The table below lists the formation energy, volume per atom and minimum direct gap of 15 crystals that contain zirconium, calculated with PBEsol in VASP.

```
crystal,structure,formation energy (eV/atom),volume per atom (Å³),minimum direct gap (eV)
ThZr2O6,C2/m,-3.639,14.5,4.61
Sr2ZrGeO6,Fm-3m,-2.923,12.4,4.27
Sr2ZrHfO6,Fm-3m,-3.418,13.9,3.46
BaZrO3,cubic perovskite,-3.396,14.6,3.35
ZrTi3O8,Pm,-3.163,17.5,3.15
Zr3Si2O10,C2/m,-3.053,11.6,2.92
ZrHf2SnO8,P-4m2,-3.112,11.1,2.63
Zr3SnPb2O9,P4/mmm,-2.488,14.2,2.07
ZrP2S6,Fdd2,-0.690,27.5,2.06
ZrPbN2,R-3m,-0.733,14.5,1.11
CaZrN2,R-3m,-1.694,13.0,0.98
Zr3HfS8,P-43m,-1.406,19.9,0.86
Zr5SiN8,R-3m,-1.414,12.6,0.80
Rb2Zr2Au2PN3,Fmm2,-0.550,24.9,0.56
ZrSi2Ge3,P3m1,0.202,23.5,0.33
```

Of the crystals in the table, ZrSi2Ge3 has the highest formation energy (0.202 eV/atom) and ThZr2O6 the lowest formation energy (−3.639 eV/atom). As the minimum direct gap becomes larger, the formation energy mostly becomes lower, with some exceptions. Sr2ZrGeO6 and ZrTi3O8 go against this tendency. The minimum direct gap is larger for Sr2ZrGeO6 (4.27 eV) than for ZrTi3O8 (3.15 eV), whereas the formation energy of Sr2ZrGeO6, −2.923 eV/atom, is higher than that of ZrTi3O8, −3.163 eV/atom.